Calculated volume per atom, maximum atomic spin moment, degree of spin polarisation near the Fermi level and density of states near the Fermi level across crystals of space group P-3m1

Using PBEsol in VASP, we calculated the volume per atom, maximum atomic spin moment, degree of spin polarisation near the Fermi level and density of states near the Fermi level of 6 crystals of space group P-3m1, and the results are listed below.

| crystal | volume per atom (Å³) | max. spin moment of an atom (μB) | degree of spin polarisation (%) | DOS within 0.2 eV of the Fermi level (states/eV per atom) |
|---|---|---|---|---|
| Co2Ir | 11.923 | 1.6 | 20 | 0.954 |
| Fe2Co3Pt | 11.607 | 2.6 | 51 | 0.874 |
| NiAg | 13.678 | 0.6 | 67 | 1.109 |
| Dy2CF2 | 14.555 | 4.8 | 100 | 2.384 |
| SrMn2Sb2 | 24.956 | 3.2 | 52 | 1.222 |
| Co2Pd | 11.994 | 1.8 | 60 | 0.844 |

In most cases, the crystals with a larger volume per atom also show a higher density of states near the Fermi level. Exceptions exist. Take SrMn2Sb2: its volume per atom, 24.956 Å³, is larger than that of Dy2CF2, 14.555 Å³. Yet its density of states near the Fermi level, 1.222 states/eV per atom, is lower than that of Dy2CF2, 2.384 states/eV per atom. The highest density of states near the Fermi level in the table belongs to Dy2CF2 (2.384 states/eV per atom). The lowest density of states near the Fermi level belongs to Co2Pd (0.844 states/eV per atom).